Calculated with r2SCAN in GPAW, the mean nearest-neighbour distance and density of 9 crystals of space group P-6m2 that contain tungsten are summarized in the following table. Only the mean atomic mass is derived from the formula, not from the calculations.

| crystal | mean atomic mass (u) | mean nearest-neighbour distance (Å) | density (g/cm³) |
|---|---|---|---|
| TaCo6W | 90 | 2.4663 | 13.0 |
| NbCo4W | 85 | 2.4574 | 11.7 |
| Cr5W2N7 | 52 | 2.0613 | 9.9 |
| WMoN2 | 77 | 2.1693 | 12.6 |
| TaWC2 | 97 | 2.2136 | 14.8 |
| TaCo4W | 100 | 2.4573 | 13.7 |
| Rh6WMo | 112 | 2.6915 | 13.1 |
| Co4WMo | 86 | 2.4337 | 12.1 |
| Ta2NbWC4 | 86 | 2.2281 | 12.7 |

With few exceptions, the mean atomic mass is higher where the mean nearest-neighbour distance is larger. Exceptions do occur. NbCo4W has a larger mean nearest-neighbour distance than TaWC2 (2.4574 Å against 2.2136 Å), yet its mean atomic mass is lower (85 u against 97 u). Of all entries, Rh6WMo has the largest mean nearest-neighbour distance (2.6915 Å) and Cr5W2N7 the smallest (2.0613 Å).